## Point defects in crystals that contain tin: gap between filled and empty levels and defect formation energy

Here I have collected gap between filled and empty levels and defect formation energy for 9 point defects in crystals that contain tin. All values were calculated with PBE, using Quantum ESPRESSO.

```
crystal	crystal structure	defect	gap between filled and empty levels (eV)	defect formation energy (eV)
Si4Ge3Sn	R3m	Sn interstitial, cell of 33 atoms	0.0	3.39
Hf4Si2GeSnO16	P-4m2	O vacancy (site 3 of 4), cell of 23 atoms	2.2	3.25
Si2Sn	Imm2	Si vacancy (next to 1 Si and 3 Sn), cell of 29 atoms	0.0	2.02
SnS2	Fd-3m	Sn-on-S antisite, cell of 24 atoms	0.0	2.24
Si4GeSnN8	Pm	N vacancy (site 2 of 8), cell of 27 atoms	0.0	2.30
ZnSnO3	R-3	Zn vacancy, cell of 39 atoms	0.0	5.95
HfTiSn2S8	C2/m	S vacancy (next to 2 Sn and 1 Ti), cell of 23 atoms	0.0	0.83
Sn4SeS7	R3m	F interstitial, cell of 25 atoms	0.0	-1.22
Cd2GeSnO6	R3	Sn-on-Ge antisite, cell of 40 atoms	1.1	0.06
```

The Zn vacancy in ZnSnO3 has the highest defect formation energy here, at 5.95 eV, and the F interstitial in Sn4SeS7 the lowest, at -1.22 eV. In this table I see no clear relation between gap between filled and empty levels and defect formation energy.

All defects are taken as neutral. Their energies refer to atoms exchanged with the pure elements.